**Minimum direct gaps of crystals that contain lanthanum**

Listed here are 12 crystals that contain lanthanum together with their minimum direct gaps. The values come from optB88-vdW calculations run in SIESTA. Structural relaxation was done beforehand, with PBE. The mean atomic mass in the table follows from the chemical formula alone.

<table>
<tr><th>crystal</th><th>structure</th><th>mean atomic mass (u)</th><th>minimum direct gap (eV)</th></tr>
<tr><td>LaYNb2O8</td><td>C2</td><td>45.13</td><td>3.7</td></tr>
<tr><td>Ba2LaTaO6</td><td>C2/m</td><td>69.05</td><td>3.7</td></tr>
<tr><td>CaLaAlO4</td><td>I4mm</td><td>38.57</td><td>3.5</td></tr>
<tr><td>LaNbAl2O7</td><td>Cmcm</td><td>36.16</td><td>3.3</td></tr>
<tr><td>LaLuO3</td><td>P-3m1</td><td>72.38</td><td>3.2</td></tr>
<tr><td>LaY2NbO7</td><td>Cmcm</td><td>47.42</td><td>3.0</td></tr>
<tr><td>La2ScAlO6</td><td>P4/mmm</td><td>44.58</td><td>3.0</td></tr>
<tr><td>LaLu2NbO7</td><td>Cmcm</td><td>63.07</td><td>2.9</td></tr>
<tr><td>LaAl2BiO6</td><td>I-42m</td><td>49.78</td><td>2.5</td></tr>
<tr><td>KLaTi2O6</td><td>P4/mmm</td><td>36.97</td><td>2.1</td></tr>
<tr><td>La2YAlO6</td><td>P4/mmm</td><td>48.97</td><td>1.9</td></tr>
<tr><td>La2LuAlO6</td><td>P4/mmm</td><td>57.58</td><td>1.4</td></tr>
</table>

No clear trend links the mean atomic mass to the minimum direct gap in the data shown. Whether every crystal here can be made is beyond what these calculations show. Some of them exist only on paper.